A table of crystals that contain oxygen and their density, static permittivity and refractive index

For a first look at crystals that contain oxygen, the table shows the density, static permittivity and refractive index of 6 of them, as calculated with LDA in VASP 6.6.1. The mean atomic mass is worked out from the formula, not from the calculations.

| crystal | structure | density (g/cm³) | static relative permittivity | mean atomic mass (u) | long-wavelength refractive index |
|---|---|---|---|---|---|
| LiO | P6_3/mmc | 2.5 | 8 | 11.5 | 1.8 |
| MgO2 | Pa-3 | 3.4 | 6 | 18.8 | 1.7 |
| TiSnO4 | I4_1md | 5.8 | 55 | 38.4 | 2.4 |
| SrCdO2 | R-3m | 6.8 | 17 | 58.0 | 2.2 |
| SnO2 | Pbcn | 7.1 | 12 | 50.2 | 2.1 |
| BaSnO3 | cubic perovskite | 7.4 | 19 | 60.8 | 2.2 |

There is a tendency here: a higher mean atomic mass usually goes along with a higher density. SrCdO2 and SnO2 go against this. With 58.0 u, SrCdO2 has the higher mean atomic mass (for SnO2 it is 50.2 u), but the density of SrCdO2, 6.8 g/cm³, is lower than that of SnO2, 7.1 g/cm³. You might expect the crystal with heavier atoms to be denser. For SrCdO2 and SnO2 it goes the other way, because the atoms of SrCdO2 take up more room (14.2 Å³ against 11.7 Å³). Density is simply mean atomic mass divided by volume per atom, so the volume wins here.

Keep in mind that LDA usually gives volumes slightly smaller than measured, and so densities slightly too high.